# Calculated gap between filled and empty levels and change in volume per atom across point defects in crystals that contain zinc

For 9 point defects in crystals that contain zinc, the table gives the gap between filled and empty levels and change in volume per atom that the unnamed code yields at the r2SCAN0 level.

| crystal | crystal structure | defect | gap between filled and empty levels (eV) | change in volume (%) |
|---|---|---|---|---|
| ZnSnO3 | R-3 | Se-doped, cell of 40 atoms | 2.7 | 2.2 |
| ZnS | P6_3mc | Hg-doped, cell of 32 atoms | 4.0 | 1.7 |
| ZnTe | P6_422 | Cd-doped, cell of 24 atoms | 2.3 | 1.6 |
| ZnGa2O4 | spinel | Cd-doped, cell of 56 atoms | 5.6 | 1.3 |
| ZnCu2SiTe4 | I-42m | Hg-doped, cell of 32 atoms | 1.8 | 1.2 |
| ZnGeAs2 | I-42d | Nb-doped, cell of 40 atoms | 2.0 | 0.8 |
| ZnCdSi2As4 | I-4 | Hg-doped, cell of 64 atoms | 2.6 | 0.6 |
| InGaZnO4 | R3m | Li-doped, cell of 49 atoms | 1.0 | 0.1 |
| Cu2ZnSnS4 | I-4 | Ru-doped, cell of 40 atoms | 1.8 | -0.1 |

The gap between filled and empty levels ranges from 1.0 eV for Li-doped InGaZnO4 to 5.6 eV for Cd-doped ZnGa2O4. Crystals with a larger gap between filled and empty levels mostly have a larger change in volume per atom as well. An exception is Cd-doped ZnGa2O4, whose gap between filled and empty levels of 5.6 eV is larger than that of Se-doped ZnSnO3 (2.7 eV), while its change in volume per atom, 1.3 %, is smaller than that of Se-doped ZnSnO3, 2.2 %.